**Computed bulk modulus, shear modulus and mean nearest-neighbour distance for crystals that contain sodium**

We calculated the bulk modulus, shear modulus and mean nearest-neighbour distance of 9 crystals that contain sodium with r2SCAN+D3(BJ), using the unnamed code, and the results are given below.

```
crystal	bulk modulus (GPa)	shear modulus (GPa)	mean nearest-neighbour distance (Å)
Na6CdI8 (Fm-3m)	16	10.0	3.11
Na6CdBr8 (Fm-3m)	21	12.7	2.87
Na7LiSe4 (P-43m)	29	16.6	2.85
KNa2Cl3 (Immm)	25	14.2	2.80
Na3Li5Se4 (P-43m)	33	15.7	2.68
NaScZn4N4 (P2/m)	142	88.1	2.06
NaTaO3 (R-3)	94	46.9	2.00
Na2TaNbO6 (R3)	93	46.2	1.99
NaNbO3 (R-3)	92	45.4	1.98
```

Of all entries, the bulk modulus was highest for NaScZn4N4 (142 GPa) and lowest for Na6CdI8 (16 GPa). Crystals with a higher shear modulus mostly had a higher bulk modulus as well. One exception was Na7LiSe4: its shear modulus was higher than that of Na3Li5Se4 (16.6 GPa against 15.7 GPa), yet its bulk modulus was lower (29 GPa against 33 GPa).